The table lists the formation energy, density and volume per atom of 12 crystals that contain silicon, calculated with PBE in VASP. Unlike the other columns, the mean atomic mass was obtained from the formula alone.

```
crystal,structure,formation energy (eV/atom),density (g/cm³),volume per atom (Å³),mean atomic mass (u)
HfPd4Si,Pmmn,-0.64,11.075,15.799,105.4
W3Si4Ge2,Cm,-0.17,10.473,14.255,89.9
SiSn2Pb5,Pm,0.28,6.958,38.825,162.7
HfSiGe2O8,P2,-2.28,6.804,9.759,40.0
ZrCoSi2Ge2,R3m,-0.35,5.864,16.593,58.6
LaSiGe,P2/c,-0.67,5.760,23.027,79.9
Ti2Ni2Si3Ge,Pm,-0.42,5.442,14.112,46.3
Si4Ge6SnPb,C222,0.12,4.883,24.768,72.8
SiGeSn2,Imm2,0.11,4.867,28.839,84.5
ZrSi,NiAs type,-0.50,4.790,20.680,59.7
TiSiN,I4_1md,-0.49,4.360,11.422,30.0
Zr2Si3Ge5,R3m,0.16,4.276,24.461,63.0
```

- At 0.28 eV/atom, SiSn2Pb5 showed the highest formation energy of the table. HfSiGe2O8 showed the lowest formation energy, at −2.28 eV/atom.
- Crystals with a larger volume per atom mostly had a higher formation energy as well.
- LaSiGe and W3Si4Ge2 did not follow this tendency. LaSiGe had the larger volume per atom of the two (23.027 Å³ against 14.255 Å³), but its formation energy of −0.67 eV/atom was lower than the −0.17 eV/atom of W3Si4Ge2.
- HfPd4Si also departed from the tendency when compared with Ti2Ni2Si3Ge. Its volume per atom was larger (15.799 Å³ against 14.112 Å³), but its formation energy was lower (−0.64 eV/atom against −0.42 eV/atom).